Crystals that contain zinc: band gap, static permittivity and electronic permittivity

Listed here are 6 crystals that contain zinc with their band gap, static permittivity and electronic permittivity. The values come from calculations with PBEsol, run in Quantum ESPRESSO 7.5.

```
crystal                band gap (eV)  static relative permittivity  electronic relative permittivity
MgZnO2 (I4_1/amd)               1.92                            16                               4.2
Zn2Be3CdTe3Se3 (P31m)           1.31                             9                               7.4
ZnBe3O4 (I-42m)                 4.39                             8                               3.5
Mg2ZnCdSe4 (Pm)                 1.32                             9                               6.3
Mg2Zn2Se3S (P3m1)               1.78                             9                               5.7
ZnCd2Br4F2 (I4/mmm)             1.73                            16                               3.3
```

- The electronic permittivity and the band gap mostly move in opposite directions in this table.
- Compared with ZnCd2Br4F2, MgZnO2 has a higher electronic permittivity, 4.2 against 3.3. Even so, its band gap of 1.92 eV is larger than that of ZnCd2Br4F2, 1.73 eV.
- Among the 3 crystals that contain cadmium, the band gap averages 1.45 eV. The remaining crystals average 2.70 eV.
- In this set the band gap is largest for ZnBe3O4 (4.39 eV) and smallest for Zn2Be3CdTe3Se3 (1.31 eV).

Calculations of this kind do not show whether all of these crystals can be made, and some exist only on paper.